Bismuth-doped crystals: calculated change in volume per atom and distance to the site's neighbours

The table below lists the change in volume per atom and distance to the site's neighbours of 12 bismuth-doped crystals, all calculated with PBE in the unnamed plane-wave code.

```
crystal       crystal structure                      defect  change in volume (%)  mean distance to neighbours (Å)
ZnS                         R3m  Bi-doped, cell of 40 atoms                   2.5                           2.6214
Zn3SeS2                    P3m1  Bi-doped, cell of 48 atoms                   1.3                           2.6312
Zn3Be2Te3Se2                R3m  Bi-doped, cell of 30 atoms                   0.3                           2.6474
Si9Sn5                      R3m  Bi-doped, cell of 42 atoms                   0.9                           2.7833
Cd2SeS                       Pm  Bi-doped, cell of 32 atoms                   1.8                           2.8546
Pb5Se3S2                   C2/m  Bi-doped, cell of 30 atoms                  -0.1                           2.9523
AlGaCu2Se4                  I-4  Bi-doped, cell of 32 atoms                   2.2                           2.6608
Si4GeSnC2                    Pm  Bi-doped, cell of 32 atoms                   2.9                           2.4443
SiGe                   wurtzite  Bi-doped, cell of 48 atoms                   1.6                           2.6801
SiC                      P6_3mc  Bi-doped, cell of 48 atoms                   2.7                           2.1587
Si3Ge5                     P3m1  Bi-doped, cell of 72 atoms                   1.3                           2.6979
SiGe3Sn2N8                 R-3m  Bi-doped, cell of 28 atoms                   2.5                           2.1761
```

There is a general tendency for the change in volume per atom to be smaller where the distance to the site's neighbours is larger. A counterexample is provided by Bi-doped Cd2SeS and Bi-doped Zn3Be2Te3Se2. With a distance to the site's neighbours of 2.8546 Å, Bi-doped Cd2SeS lies above Bi-doped Zn3Be2Te3Se2 at 2.6474 Å, but its change in volume per atom, at 1.8 %, is larger than the 0.3 % found for Bi-doped Zn3Be2Te3Se2. A useful split is between the 5 crystals that contain selenium and the others. The mean distance to the site's neighbours is 2.7493 Å for the former and 2.5088 Å for the latter.